For 20 crystals of space group P4/mmm, the volume per atom and maximum zone-centre phonon frequency without LO shift were calculated with PBEsol, using GPAW, and are collected in the following table.

```
crystal    volume per atom (Å³)  max. phonon at Γ, no LO shift (cm⁻¹)
CsGeI2Cl                 36.283                                  79.2
TlAgI2                   30.219                                 105.4
BaPbBi2                  32.482                                 117.3
CaPbBi2                  29.495                                 147.8
TaCo2Ir                  12.733                                 244.9
LiCuCl2                  15.909                                 246.4
GaFe2Co3                 11.306                                 295.8
TiNbRu2                  14.746                                 298.2
Ti5Ni3                   13.899                                 305.4
Rb2PdCl4                 31.428                                 329.8
TiAl5Rh                  15.934                                 363.6
TaAl2Cu                  14.617                                 373.3
Al2CoRu                  12.364                                 390.5
CoPdSi4                  14.062                                 395.0
CoPtSi4                  14.165                                 416.6
Co2IrSi3                 11.370                                 417.1
CoNiSi4                  12.728                                 432.0
TaVC2                    10.050                                 699.5
SrCaSn2O6                13.137                                 810.8
MgInHC                   12.500                                 887.0
```

The maximum zone-centre phonon frequency without LO shift is highest for MgInHC (887.0 cm⁻¹) and lowest for CsGeI2Cl (79.2 cm⁻¹). Where the maximum zone-centre phonon frequency without LO shift is higher, the volume per atom is mostly smaller.

This does not hold for CoPtSi4 and GaFe2Co3. The maximum zone-centre phonon frequency without LO shift of CoPtSi4 is higher (416.6 cm⁻¹ against 295.8 cm⁻¹), but its volume per atom is larger, at 14.165 Å³ against 11.306 Å³. When one element is exchanged for heavier members of the same group, as in CoNiSi4 432.0 cm⁻¹, CoPdSi4 395.0 cm⁻¹, CoPtSi4 416.6 cm⁻¹, the maximum zone-centre phonon frequency without LO shift does not rise or fall throughout.